### Distance to the site's neighbours, change in volume per atom and density of states near the Fermi level of point defects in crystals that contain aluminium

Each row of the table is one of 11 point defects in crystals that contain aluminium. The columns give the distance to the site's neighbours, change in volume per atom and density of states near the Fermi level from r2SCAN calculations. VASP was used for all of them.

| crystal | crystal structure | defect | mean distance to neighbours (Å) | change in volume (%) | DOS within 0.4 eV of the Fermi level (states/eV per atom) |
|---|---|---|---|---|---|
| Sc3Al | P6_3/mmc | 16.7% Y | 3.1961 | 4.238 | 1.231 |
| Al4CoNi3 | Pmmm | 8.33% Ag | 2.5885 | 2.860 | 0.424 |
| ZrAl3 | I4/mmm | 8.33% Hg | 2.9462 | 2.665 | 0.279 |
| TiAlCo2 | Heusler | Sn-doped, cell of 32 atoms | 2.5887 | 1.855 | 0.331 |
| Al5Ag | C2/m | Sn-doped, cell of 36 atoms | 2.9374 | 1.778 | 0.342 |
| Al3Ga3PN5 | P3m1 | C-doped, cell of 36 atoms | 1.9349 | 0.138 | 0.041 |
| Al4RhIr | P4/mmm | Mn-doped, cell of 24 atoms | 2.5724 | 0.056 | 0.305 |
| NbAl10Mo | R-3 | 10% Zn | 2.7976 | -0.063 | 0.376 |
| Ti8Al4CN3 | P-3m1 | 11.1% O | 2.1174 | -0.151 | 0.422 |
| Al6CoNi | P-6m2 | 16.7% Zn | 2.3849 | -0.660 | 0.191 |
| Al2CuRh | P4/mmm | 25% Fe | 2.5054 | -1.308 | 0.320 |

- The change in volume per atom is largest for Sc3Al with 16.7% Y (4.238 %). It is smallest for Al2CuRh with 25% Fe (-1.308 %).
- A larger distance to the site's neighbours usually means a larger change in volume per atom in this table. The link is a tendency, not an exact one.
- One exception is Sn-doped Al5Ag against Al4CoNi3 with 8.33% Ag. Sn-doped Al5Ag has the larger distance to the site's neighbours (2.9374 Å against 2.5885 Å). Yet its change in volume per atom is smaller: 1.778 % against 2.860 %.
- For Al4CoNi3 with 8.33% Ag and Mn-doped Al4RhIr, the distance to the site's neighbours nearly matches, at 2.5885 Å and 2.5724 Å. The change in volume per atom clearly does not, at 2.860 % and 0.056 %.